Calculated defect formation energy, density of states near the Fermi level and maximum shift of a host atom of point defects in crystals that contain iridium

This step of the workflow collects the defect formation energy, density of states near the Fermi level and maximum shift of a host atom of 10 point defects in crystals that contain iridium, each calculated with PBE using VASP 6.6.1.

| crystal | crystal structure | defect | defect formation energy (eV) | DOS within 0.4 eV of the Fermi level (states/eV per atom) | max. shift of a host atom (Å) |
|---|---|---|---|---|---|
| SrIr2 | cubic Laves | Ir vacancy, cell of 23 atoms | 0.7 | 0.948 | 0.2 |
| Ag2AuIr | Pmm2 | Ir-on-Au antisite, cell of 32 atoms | 0.3 | 0.690 | 0.1 |
| IrTeSe | R3 | Se vacancy (site 2 of 2), cell of 23 atoms | 1.5 | 0.567 | 0.4 |
| Sc4Al2CuIr | R-3m | Sc vacancy (next to 4 Al, 3 Cu and 1 Ir), +0.5% biaxial strain in the (0001) plane, cell of 31 atoms | 1.7 | 0.657 | 1.0 |
| TiIrO4 | Cmmm | Ir vacancy, cell of 23 atoms | 3.1 | 0.532 | 0.3 |
| RhIrO4 | Cmmm | Ir vacancy, cell of 23 atoms | 4.1 | 0.667 | 0.1 |
| SrIrO3 | Cmcm | Ir vacancy, cell of 29 atoms | 2.2 | 0.683 | 0.5 |
| NiPtIr2Si4 | Pm | Si vacancy (site 3 of 4), cell of 31 atoms | 2.8 | 0.302 | 0.1 |
| Ti2PdIrSi4 | Pm | Si interstitial, cell of 33 atoms | 1.3 | 0.560 | 1.2 |
| Mg2GaIr4Sb | R-3m | Mg-on-Sb antisite, cell of 32 atoms | −2.0 | 0.199 | 0.1 |

The highest defect formation energy in the table belongs to the Ir vacancy in RhIrO4 (4.1 eV), and the lowest to the Mg-on-Sb antisite in Mg2GaIr4Sb (−2.0 eV). In this table, the defect formation energy and the density of states near the Fermi level show no clear relation to each other. Defect energies in this workflow are for neutral defects, where atoms are exchanged with the pure elements.